### Comparing surface energy, band gap, mean nearest-neighbour distance and ionisation energy in films that contain indium

The table below collects the surface energy, band gap, mean nearest-neighbour distance and ionisation energy for 13 films that contain indium, computed with r2SCAN in the unnamed code.

| crystal | crystal structure | film | surface energy (J/m²) | band gap (eV) | mean nearest-neighbour distance (Å) | ionisation energy (eV) |
|---|---|---|---|---|---|---|
| Al3InBAs5(11-20) | R3m | 7.9 Å | 0.6 | 1.240 | 2.340 | 5.321 |
| ScAl2InO6(001) | P2_1/c | 5.1 Å | 1.1 | 2.888 | 1.851 | 6.586 |
| In3SbAsP(100) | Imm2 | 8.7 Å | 0.5 | 0.907 | 2.621 | 4.899 |
| InP(110) | zinc blende | 10.4 Å | 0.7 | 1.391 | 2.536 | 5.403 |
| GaInBiAs(11-20) | R3m | 8.8 Å | 0.4 | 0.816 | 2.564 | 4.631 |
| AlInP2(11-20) | P3m1 | 6.0 Å | 0.8 | 1.458 | 2.384 | 5.795 |
| AlGa2InSb4(11-20) | R3m | 6.6 Å | 0.6 | 0.307 | 2.675 | 4.905 |
| ScInS2(11-20) | P6_3/mmc | 9.2 Å | 0.6 | 1.304 | 2.610 | 4.327 |
| Mg2InCuS4(100) | I-42m | 11.2 Å | 1.2 | 1.523 | 2.382 | 5.146 |
| MgAlInO4(11-20) | R3m | 5.0 Å | 1.5 | 2.224 | 1.895 | 5.794 |
| Sc2InN3(10-10) | P-3m1 | 8.4 Å | 3.0 | 0.418 | 2.085 | 3.736 |
| ScIn2Cu3O6(010) | C2/m | 9.8 Å | 1.1 | 0.864 | 1.891 | 4.355 |
| Al2GaInN4(100) | I-4 | 4.5 Å | 2.5 | 1.147 | 1.805 | 4.595 |

If we look down the surface energy column, Sc2InN3(10-10) has the highest surface energy, 3.0 J/m², while GaInBiAs(11-20) has the lowest surface energy, 0.4 J/m². Most of the time, the crystal with the higher surface energy is the one with the smaller mean nearest-neighbour distance. Not every pair fits. With 0.6 J/m², AlGa2InSb4(11-20) has a higher surface energy than GaInBiAs(11-20) (0.4 J/m²), and still its mean nearest-neighbour distance of 2.675 Å is larger than that of GaInBiAs(11-20), 2.564 Å. On average, the 3 crystals that contain arsenic come to a surface energy of 0.5 J/m², while the remaining crystals average 1.3 J/m².